The table lists the band gap, electron affinity and ionisation energy of 18 films that contain germanium, calculated with HSE06@PBE in GPAW. The crystal structures had been relaxed beforehand with r2SCAN.

| crystal | crystal structure | film | band gap (eV) | electron affinity (eV) | ionisation energy (eV) |
|---|---|---|---|---|---|
| GeSnSe2(110) | Cmc2_1 | 12.5 Å | 1.551 | 3.453 | 5.004 |
| Al2Ge2O7(001) | C2/c | 13.7 Å | 5.386 | 3.803 | 9.188 |
| Li2GePbS4(100) | I-42m | 16.2 Å | 2.733 | 4.048 | 6.782 |
| GeSnTeSe(11-20) | R3m | 4.2 Å | 1.378 | 3.699 | 5.077 |
| GeTe(11-20) | R3m | 10.4 Å | 1.020 | 3.982 | 5.002 |
| ZrGeO4(001) | I4_1/a | 10.5 Å | 5.847 | 2.907 | 8.754 |
| Ge2SnN4(010) | P2_1/m | 6.4 Å | 1.690 | 5.101 | 6.790 |
| GeSnSeS(11-20) | R3m | 4.0 Å | 1.691 | 3.538 | 5.229 |
| SiGeO4(010) | Cmmm | 9.2 Å | 4.049 | 4.823 | 8.872 |
| Si3Ge2Sn(11-20) | P3m1 | 4.0 Å, H-capped | 2.721 | 2.658 | 5.379 |
| GeSnTe2(010) | Cm | 6.4 Å | 0.880 | 4.046 | 4.926 |
| HfGeO4(10-10) | P6_3mc | 5.2 Å | 2.941 | 4.083 | 7.025 |
| GeSnN2(010) | Ima2 | 7.7 Å | 1.879 | 3.041 | 4.920 |
| GeSiC2(100) | P-4m2 | 11.0 Å, H-capped | 2.783 | 2.461 | 5.244 |
| CdGeO3(11-20) | R-3c | 7.9 Å | 2.445 | 5.322 | 7.766 |
| SiGe3(11-20) | R3m | 9.9 Å, H-capped | 1.588 | 3.131 | 4.719 |
| GeSnO4(100) | P-42_1m | 9.2 Å | 3.340 | 5.975 | 9.315 |
| BaLi2GeS4(100) | I-42m | 16.7 Å | 3.232 | 3.592 | 6.824 |

- Of all entries, the band gap is largest for ZrGeO4(001), at 5.847 eV, and smallest for GeSnTe2(010), at 0.880 eV.
- Ionisation energy and band gap broadly go together in this set, with a higher ionisation energy usually matched by a larger band gap.
- The tendency does not hold for GeSnTeSe(11-20) and GeSnN2(010). Although GeSnTeSe(11-20) has a higher ionisation energy (5.077 eV, against 4.920 eV for GeSnN2(010)), its band gap of 1.378 eV is smaller than the 1.879 eV of GeSnN2(010).
- Averaged over the 6 crystals that contain oxygen, the band gap is 4.001 eV. For the remaining crystals the mean is 1.929 eV.
- Although their ionisation energy is almost equal, at 9.188 eV for Al2Ge2O7(001) and 9.315 eV for GeSnO4(100), the two differ markedly in band gap: 5.386 eV against 3.340 eV.